# Results for crystals of space group P-43m: lattice parameter a and formation energy

Calculated values of lattice parameter a and formation energy follow for 11 crystals of space group P-43m. Method: optB88-vdW. Program: CP2K 2026.2. Mean atomic mass is included for reference. It is derived from the formula alone.

<table>
<tr><th>crystal</th><th>mean atomic mass (u)</th><th>a (Å)</th><th>formation energy (eV/atom)</th></tr>
<tr><td>Zn4TeS3</td><td>60.7</td><td>5.65</td><td>-0.83</td></tr>
<tr><td>Na2Cd3Se4</td><td>77.7</td><td>6.41</td><td>-0.74</td></tr>
<tr><td>Na2Cd3Te4</td><td>99.3</td><td>6.84</td><td>-0.57</td></tr>
<tr><td>Pt4Si3Ge5</td><td>102.3</td><td>6.04</td><td>-0.24</td></tr>
<tr><td>Si7Ge</td><td>33.7</td><td>5.50</td><td>0.01</td></tr>
<tr><td>SiGe4Sn3</td><td>84.3</td><td>6.10</td><td>0.08</td></tr>
<tr><td>Si7Sn</td><td>39.4</td><td>5.61</td><td>0.09</td></tr>
<tr><td>Si7C</td><td>26.1</td><td>5.19</td><td>0.17</td></tr>
<tr><td>Si4GeC3</td><td>27.6</td><td>4.69</td><td>0.19</td></tr>
<tr><td>Si4Ge3C</td><td>42.8</td><td>5.30</td><td>0.22</td></tr>
<tr><td>SiSn3C4</td><td>54.0</td><td>4.92</td><td>0.66</td></tr>
</table>

Crystals with a larger lattice parameter a mostly have a lower formation energy. An exception: Na2Cd3Te4 has a larger lattice parameter a than Zn4TeS3 (6.84 Å, 5.65 Å), but a higher formation energy (-0.57 eV/atom, -0.83 eV/atom). Na2Cd3Te4 has the largest lattice parameter a in the table, at 6.84 Å. Si4GeC3 has the smallest, at 4.69 Å.